**On the surface energy and work function of films that contain cobalt**

In the table that follows, 9 films that contain cobalt are listed together with their surface energy and work function, as calculated with PBE in VASP.

| crystal | crystal structure | film | surface energy (J/m²) | work function (eV) |
|---|---|---|---|---|
| CoAsP(100) | P2_1 | 15.6 Å | 0.98 | 4.972 |
| CoPdSi2(100) | P2_1 | 4.6 Å | 0.93 | 4.706 |
| ZnCo3Si5(11-20) | P3m1 | 3.8 Å | 1.49 | 4.686 |
| CoAuAs2(11-20) | P-3m1 | 3.8 Å | 0.38 | 4.537 |
| Al3Co(110) | P4/mmm | 5.8 Å | 1.61 | 4.449 |
| FeCo4(001) | Immm | 12.6 Å | 2.37 | 4.444 |
| NbAlCo2(110) | P4/mmm | 5.9 Å | 2.23 | 4.295 |
| Ta2Co(101) | I4/mcm | 5.8 Å | 2.80 | 4.209 |
| CoNiSi2(010) | Pmc2_1 | 17.5 Å | 2.90 | 4.168 |

Among the crystals listed, CoAsP(100) has the largest work function, at 4.972 eV, whereas the smallest work function, 4.168 eV, belongs to CoNiSi2(010). As a rule, though not without exceptions, the crystals with the higher surface energies are those with the smaller work functions. The tendency does not hold for CoAsP(100) and CoAuAs2(11-20). Here CoAsP(100) has the higher surface energy (0.98 J/m², against 0.38 J/m² for CoAuAs2(11-20)), but its work function, 4.972 eV, is larger than the 4.537 eV found for CoAuAs2(11-20).